Table of energy above the bulk, band gap and mean nearest-neighbour distance for sheets that contain arsenic

The table lists energy above the bulk, band gap and mean nearest-neighbour distance for 10 sheets that contain arsenic, all calculated at the LDA level with CP2K 2026.2.

| crystal | form | energy above the bulk (J/m²) | band gap (eV) | mean nearest-neighbour distance (Å) |
|---|---|---|---|---|
| GeAsSe | 2 layers | 0.263 | 1.709 | 2.374 |
| MoAsF | single layer | 0.253 | 1.251 | 2.279 |
| As2Te2S | single layer | 0.236 | 0.991 | 2.723 |
| MoAsBr | single layer | 0.539 | 0.665 | 2.557 |
| Sb2As2Te3Se3 | single layer | 0.461 | 0.388 | 2.614 |
| TiAsI | 2 layers | 0.360 | 0.213 | 2.592 |
| Cd2AsI | 3 layers | 0.205 | 0.000 | 2.647 |
| GaB3AsN3 | 2 layers | 0.278 | 0.000 | 1.555 |
| BAs | 4 layers | 0.164 | 0.000 | 1.926 |
| CoNiAsI | 2 layers | 0.350 | 0.000 | 2.302 |

The 3 crystals that contain iodine have a mean band gap of 0.071 eV. The others average 0.715 eV. Within this set, the mean nearest-neighbour distance cannot be read off from the band gap.